## Calculated substitution energy and density of states near the Fermi level of point defects in crystals that contain silicon

The table below lists the substitution energy and density of states near the Fermi level of 10 point defects in crystals that contain silicon, all calculated with PBEsol in Quantum ESPRESSO.

```
crystal     crystal structure                      defect  substitution energy (eV)  DOS within 0.4 eV of the Fermi level (states/eV per atom)
Ti2PtIrSi4                 Pm  Hf-doped, cell of 32 atoms                       0.4                                                      0.458
SrPtSi                  P2_13  Ba-doped, cell of 24 atoms                       0.1                                                      0.255
Si7Ge                      R3   N-doped, cell of 32 atoms                       0.1                                                      0.195
MoSiC2                   P3m1   B-doped, cell of 48 atoms                       0.3                                                      0.453
LaRuSi                 P4/nmm  Cu-doped, cell of 24 atoms                       0.9                                                      0.643
V3Si                    Pm-3n  Hf-doped, cell of 32 atoms                       1.1                                                      1.222
TaSi5C6                  P3m1  Al-doped, cell of 48 atoms                       0.9                                                      0.177
CaPtSi3                  I4mm  Ba-doped, cell of 25 atoms                       0.3                                                      0.292
Si2GeC                  P-4m2   N-doped, cell of 32 atoms                      -0.4                                                      0.193
NiPdSi                   Amm2  Cu-doped, cell of 27 atoms                       2.3                                                      0.474
```

On the whole, the substitution energy is higher where the density of states near the Fermi level is higher. This is a tendency, not a strict law. Ba-doped SrPtSi is an exception: its density of states near the Fermi level is higher than that of Al-doped TaSi5C6 (0.255 states/eV per atom against 0.177 states/eV per atom), yet its substitution energy is lower, 0.1 eV against 0.9 eV. The energies below are for neutral defects, with the pure elements serving as the source and sink of atoms.